We calculated the volume per atom, minimum direct gap and density of 12 crystals that contain silicon with r2SCAN, using GPAW. The results are given in the table.

```
crystal             volume per atom (Å³)  minimum direct gap (eV)  density (g/cm³)
SiSn3C4 (P-43m)                    14.38                     2.03            6.241
ZnAu2SiS4 (I-4)                    20.52                     1.09            6.229
CrSi2 (P6_222)                     11.64                     0.79            5.141
Li2HgSiTe4 (I-42m)                 30.69                     1.21            5.093
SiGe2Sn (Cm)                       24.81                     0.36            4.887
Si3Ge3N8 (C2)                      10.45                     3.64            4.703
CdSiP2 (I-42d)                     21.26                     1.60            3.953
ZrSi5C6 (P3m1)                     11.31                     1.26            3.717
SiC (zinc blende)                  10.39                     5.08            3.205
SiC (R-3m)                         11.00                     2.13            3.026
SiO2 (P6_222)                      13.86                     6.46            2.400
SiO2 (P4_12_12)                    14.21                     6.39            2.341
```

SiO2 (P6_222) has the largest minimum direct gap, at 6.46 eV, and SiGe2Sn the smallest, at 0.36 eV. Crystals with a higher density mostly have a smaller minimum direct gap. SiSn3C4 and SiGe2Sn go against this tendency. The density of SiSn3C4 is higher (6.241 g/cm³ against 4.887 g/cm³), yet its minimum direct gap is larger (2.03 eV against 0.36 eV).